## A table of maximum shift of a host atom and defect formation energy for fluorine interstitials

For 18 fluorine interstitials, the maximum shift of a host atom and defect formation energy were calculated with SevenNet-l3i5 in SevenNet, and the results are collected below.

```
crystal    crystal structure                            defect  max. shift of a host atom (Å)  defect formation energy (eV)
ZrHf2N4                   Pm  F interstitial, cell of 29 atoms                            0.3                        -3.169
BeCdSeS                 Pmm2  F interstitial, cell of 33 atoms                            1.6                        -2.411
Cd2HgSeS2               P3m1  F interstitial, cell of 25 atoms                            0.2                        -1.927
GeBi2O5               Cmc2_1  F interstitial, cell of 33 atoms                            0.8                        -1.089
B3BiO6                    C2  F interstitial, cell of 31 atoms                            0.4                        -1.089
MgF2                    Imma  F interstitial, cell of 25 atoms                            1.1                        -0.912
AlInO3              P6_3/mmc  F interstitial, cell of 31 atoms                            1.4                        -0.862
Ca3PbF8               P4/mmm  F interstitial, cell of 25 atoms                            1.4                        -0.808
LiIO3                   P6_3  F interstitial, cell of 31 atoms                            1.6                        -0.439
InGaZnO4                 R3m  F interstitial, cell of 29 atoms                            0.3                        -0.122
GaN                 wurtzite  F interstitial, cell of 37 atoms                            0.1                         0.161
K2TiF6                 P-3m1  F interstitial, cell of 28 atoms                            1.0                         0.407
HfTiSi2O8               Cmmm  F interstitial, cell of 25 atoms                            1.3                         0.492
SnO2                P4_2/mnm  F interstitial, cell of 25 atoms                            0.4                         0.922
KAlF4                 P4/mbm  F interstitial, cell of 25 atoms                            0.7                         0.965
Ge3N4                  I-43d  F interstitial, cell of 29 atoms                            0.3                         1.032
Hf2SiGeO8                I-4  F interstitial, cell of 25 atoms                            0.6                         1.244
SiO2                P4_2/mnm  F interstitial, cell of 25 atoms                            0.5                         4.289
```

- At 4.289 eV, the defect formation energy of the F interstitial in SiO2 is the highest in the table. At the other end stands the F interstitial in ZrHf2N4, whose defect formation energy of -3.169 eV is the lowest.
- For these crystals, there is no evident connection between the defect formation energy and the maximum shift of a host atom.
- The 3 crystals that contain silicon have a mean defect formation energy of 2.008 eV, against -0.623 eV for the others.

The defect energies are for neutral defects, with atoms exchanged with the pure elements.